In a series of UPET calculations with PET-MAD-S 1.6+D3(BJ), the minimum optical phonon frequency, maximum zone-centre phonon frequency without LO shift and mean nearest-neighbour distance were determined for 16 crystals of three elements, and the table summarizes the outcome.

```
crystal   structure  min. optical phonon at Γ (cm⁻¹)  max. phonon at Γ, no LO shift (cm⁻¹)  mean nearest-neighbour distance (Å)
ZrHfBr8          P2                             34.5                                   278                                 2.54
Ga6InAs7        R3m                             31.3                                   280                                 2.45
ScAuCl4        C2/m                           -113.0                                   322                                 2.52
SnSeS         P-3m1                             26.6                                   338                                 2.63
CdZnS2          R3m                             30.7                                   347                                 2.37
ZrTiS4         P3m1                             23.2                                   382                                 2.49
AuSbF4         Cmmm                           -245.2                                   430                                 2.22
Na3LiS4       P-3m1                             60.3                                   440                                 2.48
InAuF4         Cmmm                            -63.4                                   528                                 2.13
SrZrO3          R3m                             25.7                                   574                                 2.17
Li5NCl2        R-3m                            112.4                                   712                                 2.17
MgGeN2         R-3m                            230.8                                   745                                 2.06
LaNbO4       I4_1/a                             76.2                                   762                                 1.97
WMoO4         P-6m2                             23.8                                   786                                 2.03
TiSi4C5         R3m                            121.2                                   903                                 1.89
H2C3S2       P2_1/c                            -25.2                                  3224                                 1.31
```

The mean nearest-neighbour distance of SnSeS, 2.63 Å, is the largest in the set, whereas that of H2C3S2, 1.31 Å, is the smallest. The mean nearest-neighbour distance and the maximum zone-centre phonon frequency without LO shift broadly move in opposite directions, so that crystals whose mean nearest-neighbour distance is larger usually have a lower maximum zone-centre phonon frequency without LO shift. An exception to the trend appears when SnSeS is compared with Ga6InAs7. The mean nearest-neighbour distance of SnSeS, 2.63 Å, is larger than that of Ga6InAs7, 2.45 Å, and still its maximum zone-centre phonon frequency without LO shift is higher, 338 cm⁻¹ against 280 cm⁻¹.

The phonon frequencies are listed in the table below, and any negative value in it is to be read as an imaginary frequency. An imaginary frequency indicates that the structure, as computed, is not stable in this form.